**Calculated band gaps of crystals of space group R-3c that contain oxygen**

For 10 crystals of space group R-3c that contain oxygen, band gaps were calculated with r2SCAN, using VASP. Atomic positions and cells were first relaxed with PBEsol. Unlike the other columns, mean atomic mass needs no calculation beyond the formula.

```
crystal  band gap (eV)  mean atomic mass (u)
Al2O3              7.0                  20.4
TaCuO3             0.9                  58.5
GaBO3              5.0                  25.7
Bi2O3              2.4                  93.2
InBO3              3.6                  34.7
LaCuO3             0.0                  50.1
ScInO3             2.5                  41.6
Sc2O3              4.8                  27.6
DyAlO3             0.0                  47.5
AlBO3              6.8                  17.2
```

Crystals with a higher mean atomic mass mostly have a smaller band gap. The trend fails for Bi2O3 against DyAlO3. Mean atomic mass: 93.2 u and 47.5 u. Band gap: 2.4 eV and 0.0 eV. So Bi2O3 has the higher mean atomic mass, yet its band gap is larger. Among the 3 crystals that contain boron, the mean band gap is 5.1 eV. Among the others it is 2.5 eV. In the series AlBO3 6.8 eV, GaBO3 5.0 eV, InBO3 3.6 eV, one element moves down its group and the band gap falls at each step.